**Table of distance to the site's neighbours, maximum gap near the Fermi level and change in volume per atom for point defects in crystals that contain arsenic**

The table lists 12 point defects in crystals that contain arsenic. For each, it gives the distance to the site's neighbours, maximum gap near the Fermi level and change in volume per atom. The values were calculated with r2SCAN in VASP.

| crystal | crystal structure | defect | mean distance to neighbours (Å) | max. gap near the Fermi level (eV) | change in volume (%) |
|---|---|---|---|---|---|
| Al2AsP | P-4m2 | Te-doped, cell of 32 atoms | 2.687 | 1.6 | 1.2 |
| ZnBeSi2As4 | I-4 | Ga-doped, cell of 32 atoms | 2.449 | 1.4 | 0.0 |
| Al4GaSb2As3 | Imm2 | In-doped, cell of 30 atoms | 2.678 | 1.1 | 1.3 |
| Al3Ga4SbAs6 | I-4m2 | 8.33% C | 2.032 | 1.1 | -4.4 |
| BeSiAs2 | I-42d | S-doped, cell of 32 atoms | 2.281 | 1.1 | -1.0 |
| Al4SbAs3 | Pmm2 | Bi-doped, cell of 32 atoms | 2.674 | 1.0 | 0.5 |
| Al2Ga2As3P | P-4m2 | N-doped, cell of 32 atoms | 2.016 | 0.8 | -4.0 |
| Sb3AsSe3 | R3m | S-doped, cell of 28 atoms | 2.329 | 0.6 | -1.3 |
| In2AsP | R3m | Si-doped, cell of 28 atoms | 2.370 | 0.5 | -1.1 |
| Al3InSb3As | R3m | 8.33% Se | 2.698 | 0.4 | -0.6 |
| Al4BSbAs4 | Cm | 25% Zn | 2.454 | 0.3 | -1.4 |
| ZnSnAs2 | I-42d | 25% S | 2.526 | 0.3 | -1.5 |

The distance to the site's neighbours ranged from 2.016 Å for N-doped Al2Ga2As3P to 2.698 Å for Al3InSb3As with 8.33% Se. A larger change in volume per atom generally went with a larger distance to the site's neighbours. This was a tendency, not a strict rule. The tendency failed for S-doped BeSiAs2 and ZnSnAs2 with 25% S. S-doped BeSiAs2 had a larger change in volume per atom (-1.0 % against -1.5 %). But its distance to the site's neighbours of 2.281 Å was smaller than the 2.526 Å of ZnSnAs2 with 25% S. Among the crystals that contain gallium, 3 in all, the distance to the site's neighbours averaged 2.242 Å. The remaining crystals averaged 2.496 Å.